For 8 point defects in crystals that contain tellurium, the defect formation energy, maximum shift of a host atom, outward shift of the neighbours and gap between filled and empty levels were calculated with PBEsol using GPAW 26.7.0, and the table gives the results.

\begin{tabular}{lrrrrrr}
\hline
crystal & crystal structure & defect & defect formation energy (eV) & max. shift of a host atom (Å) & mean outward shift of neighbours (Å) & gap between filled and empty levels (eV) \\
\hline
TlMo3Te3 & P6\_3/m & Te-on-Mo antisite, cell of 28 atoms & 2.0 & 0.5 & 0.2 & 0.130 \\
Cd3Te2Se & Pm & Te-on-Se antisite (site 2 of 2), cell of 24 atoms & 0.4 & 0.1 & 0.1 & 0.498 \\
BiSbTe2Se & – & Se-on-Sb antisite, sheet, cell of 20 atoms & 1.3 & 0.4 & 0.1 & 0.000 \\
Ga6Te2Se3S & – & Te-on-Se antisite (site 1 of 2), sheet, cell of 36 atoms & 0.5 & 0.1 & 0.1 & 2.021 \\
Ga4TeSeS2 & – & Te-on-Se antisite, sheet, cell of 32 atoms & 0.7 & 0.1 & 0.1 & 1.303 \\
GeBiSbTe4 & – & Sb vacancy, sheet, cell of 27 atoms & 1.1 & 0.4 & -0.1 & 0.000 \\
Zn4TeSeS2 & P3m1 & Zn-on-Te antisite (site 1 of 2), cell of 48 atoms & 2.6 & 0.3 & -0.2 & 0.000 \\
Zn6TeSeS4 & P3m1 & Zn vacancy (site 3 of 6), cell of 35 atoms & 2.9 & 0.2 & -0.2 & 0.000 \\
\hline
\end{tabular}

Where the gap between filled and empty levels is larger, the defect formation energy is usually lower. The Te-on-Mo antisite in TlMo3Te3 and the Sb vacancy in GeBiSbTe4 run against this tendency: the Te-on-Mo antisite in TlMo3Te3 has the larger gap between filled and empty levels (0.130 eV against 0.000 eV), yet its defect formation energy is higher, 2.0 eV against 1.1 eV. For the rest of the table the mean gap between filled and empty levels is 0.157 eV, compared with 0.831 eV for the 4 crystals that contain sulfur. Defect energies are for neutral defects and for atoms exchanged with the pure elements.